## Nitrogen-doped crystals: change in volume per atom, distance to the site's neighbours and substitution energy

The table we put together listed the change in volume per atom, distance to the site's neighbours and substitution energy of 6 nitrogen-doped crystals, all calculated with MACE-MPA-0 in MACE 0.3.16.

```
crystal  crystal structure                                                             defect  change in volume (%)  mean distance to neighbours (Å)  substitution energy (eV)
Ti3SiC2           P6_3/mmc                                          N-doped, cell of 48 atoms                  -0.1                            2.130                    -1.767
C                 I4_1/amd   N-doped, −1% biaxial strain in the (001) plane, cell of 32 atoms                   0.1                            1.575                     1.121
Ta2O5                 Pbam                                          N-doped, cell of 28 atoms                  -0.6                            1.947                     4.853
YB2                 P6/mmm  N-doped, −1% biaxial strain in the (0001) plane, cell of 24 atoms                  -0.7                            1.981                     0.713
CdSiP2               I-42d                                          N-doped, cell of 32 atoms                  -3.5                            2.126                     0.020
TiO2                  Pbcn                                          N-doped, cell of 24 atoms                   0.6                            1.958                     4.361
```

When we lined up distance to the site's neighbours against substitution energy, the crystals with a larger distance to the site's neighbours mostly had a lower substitution energy, though not in every case. One exception was N-doped Ta2O5 against N-doped C. N-doped Ta2O5 had the larger distance to the site's neighbours (1.947 Å against 1.575 Å), yet its substitution energy was higher, 4.853 eV against 1.121 eV. The largest distance to the site's neighbours in the table belonged to N-doped Ti3SiC2 (2.130 Å), and the smallest distance to the site's neighbours belonged to N-doped C (1.575 Å).

All defects were taken as neutral, with energies referred to atoms exchanged with the pure elements.